Computed distance to the site's neighbours, change in volume per atom and maximum gap near the Fermi level of point defects in crystals that contain lithium

This memo reports distance to the site's neighbours, change in volume per atom and maximum gap near the Fermi level for 14 point defects in crystals that contain lithium. All values come from PBE calculations in GPAW.

| crystal | crystal structure | defect | mean distance to neighbours (Å) | change in volume (%) | max. gap near the Fermi level (eV) |
|---|---|---|---|---|---|
| Li3PSe4 | I-42m | Pb-doped, cell of 32 atoms | 2.93 | 4.993 | 0.812 |
| Li2AlGaTe4 | I-4 | 6.25% Br | 2.77 | 0.605 | 1.174 |
| LiBr | I4/mmm | Se-doped, +2% biaxial strain in the (001) plane, cell of 32 atoms | 2.76 | 0.720 | 3.764 |
| BaLi4Se2I2 | P4/mmm | 12.5% Cl | 2.60 | -0.709 | 1.865 |
| LiI | wurtzite | Br-doped, cell of 36 atoms | 2.60 | -1.382 | 4.356 |
| NaLiC2 | Imm2 | Ca-doped, cell of 32 atoms | 2.54 | 2.531 | 2.994 |
| LiCl | wurtzite | Br-doped, cell of 48 atoms | 2.52 | 0.876 | 5.737 |
| Li4Zn4As3P | P-43m | Si-doped, cell of 24 atoms | 2.52 | -0.616 | 0.641 |
| CsLi3S2 | P-3m1 | As-doped, cell of 36 atoms | 2.50 | 1.492 | 1.715 |
| Li3BrCl2 | P3m1 | S-doped, cell of 48 atoms | 2.46 | -0.700 | 4.174 |
| NaLi2PS4 | I-4 | As-doped, cell of 32 atoms | 2.28 | 1.134 | 0.938 |
| RbLi2H3 | P-3m1 | 12.5% Mg | 2.08 | 0.461 | 2.514 |
| LiH | rock salt | Mg-doped, cell of 54 atoms | 1.98 | 1.499 | 2.976 |
| LiC | Immm | B-doped, −1.5% biaxial strain in the (100) plane, cell of 32 atoms | 1.37 | 0.497 | 1.752 |

The maximum gap near the Fermi level gives no useful indication of the change in volume per atom here. The change in volume per atom ranges from -1.382 % for Br-doped LiI up to 4.993 % for Pb-doped Li3PSe4.